Here are 19 crystals of space group R3m that contain sulfur with their maximum zone-centre phonon frequency without LO shift and density. None of these numbers were measured. They come from PET-OMat-S calculations run in UPET. Whether all of these crystals can be made is a separate question. These calculations do not answer it. Some of the crystals are known only on paper.

\begin{tabular}{lrr}
\hline
crystal & max. phonon at Γ, no LO shift (cm⁻¹) & density (g/cm³) \\
\hline
MnAlSbS & 373.80 & 3.786 \\
ZnHgS2 & 306.31 & 5.851 \\
MgZn4S5 & 383.95 & 3.566 \\
Mg2Zn2CdS5 & 375.42 & 3.335 \\
Hg5Te2S3 & 251.11 & 7.286 \\
Al4CdAs4S & 439.09 & 3.826 \\
Be5Hg2TeS6 & 629.47 & 4.846 \\
Zn3Hg2Se3S2 & 295.41 & 5.989 \\
GeSn4Te4S & 195.62 & 5.894 \\
ZnCd4Te3S2 & 269.85 & 5.201 \\
CdHgSeS & 240.21 & 6.192 \\
Sc2Ni2SnS & 262.87 & 5.635 \\
AlTlSeS & 347.86 & 6.223 \\
ZnPbS2 & 293.11 & 5.168 \\
Hg2SeS & 225.47 & 7.365 \\
Cd3Hg2Se3S2 & 258.34 & 6.011 \\
Ga2CS & 598.65 & 4.630 \\
InAuSeS & 202.14 & 8.193 \\
ZnHg3Se3S & 250.78 & 6.965 \\
\hline
\end{tabular}

Sort the crystals by density, and the maximum zone-centre phonon frequency without LO shift mostly falls as you go. The tendency does not hold for Hg5Te2S3 and GeSn4Te4S. With 7.286 g/cm³ against 5.894 g/cm³, Hg5Te2S3 has the higher density, but with 251.11 cm⁻¹ against 195.62 cm⁻¹, its maximum zone-centre phonon frequency without LO shift is higher.